**Product of resistivity and mean free path, basal-plane Drude plasma energy and mean nearest-neighbour distance for a set of crystals of two elements**

The table below lists the product of resistivity and mean free path, basal-plane Drude plasma energy and mean nearest-neighbour distance of 9 crystals of two elements. I calculate all values with r2SCAN+D3(BJ) in the unnamed plane-wave code.

```
crystal  structure  resistivity × mean free path (×10⁻¹⁶ Ω m²)  basal-plane Drude plasma energy (eV)  mean nearest-neighbour distance (Å)
ScC2        P6/mmm                                        7.06                                   7.0                               1.8819
ScP2        P6/mmm                                        7.66                                   9.0                               2.5150
AgPd3       I4/mmm                                        8.23                                   5.4                               2.7544
AgAu3       I4/mmm                                        9.54                                   8.3                               2.8882
V2Ga        I4/mmm                                       10.10                                   4.8                               2.5521
ScB2        P6/mmm                                       10.52                                   5.7                               2.0441
V2In        I4/mmm                                       11.95                                   5.0                               2.6108
IrO2        rutile                                       11.98                                   4.3                               1.9538
RuO2        rutile                                       13.93                                   3.5                               1.9302
```

As a rule, though not a strict one, a crystal with a larger product of resistivity and mean free path has a lower basal-plane Drude plasma energy. ScP2 and ScC2 go against this: ScP2 has the larger product of resistivity and mean free path (7.66 ×10⁻¹⁶ Ω m² against 7.06 ×10⁻¹⁶ Ω m²), yet its basal-plane Drude plasma energy is higher, 9.0 eV against 7.0 eV. Of the crystals in the table, 3 contain scandium. Their mean basal-plane Drude plasma energy is 7.2 eV, against 5.2 eV for the others.